We calculated the lattice parameter b, lattice parameter a and density of 6 crystals of space group P2_1/c that contain chlorine. The calculations used PBEsol and were run in VASP.

| crystal | b (Å) | a (Å) | density (g/cm³) |
|---|---|---|---|
| K2TiCl6 | 6.915 | 6.890 | 2.4 |
| K2TeCl6 | 7.582 | 7.043 | 2.6 |
| K2SnCl6 | 7.246 | 7.032 | 2.7 |
| KAuCl4 | 6.335 | 8.783 | 3.7 |
| RbAuCl4 | 6.507 | 9.031 | 3.9 |
| NaAuCl4 | 6.173 | 8.439 | 4.0 |

As a tendency, the density is higher in crystals whose lattice parameter a is larger. Compare K2TeCl6 with K2SnCl6. The lattice parameter a is 7.043 Å for K2TeCl6 and 7.032 Å for K2SnCl6. The density is 2.6 g/cm³ for K2TeCl6 and 2.7 g/cm³ for K2SnCl6, so it is lower for the crystal with the larger lattice parameter a. The mean lattice parameter a is 8.751 Å for the 3 crystals that contain gold, and 6.988 Å for the others. Down the group, the lattice parameter a rises without a break: NaAuCl4 8.439 Å, KAuCl4 8.783 Å, RbAuCl4 9.031 Å. RbAuCl4 has the largest lattice parameter a in the table, 9.031 Å. K2TiCl6 has the smallest, 6.890 Å.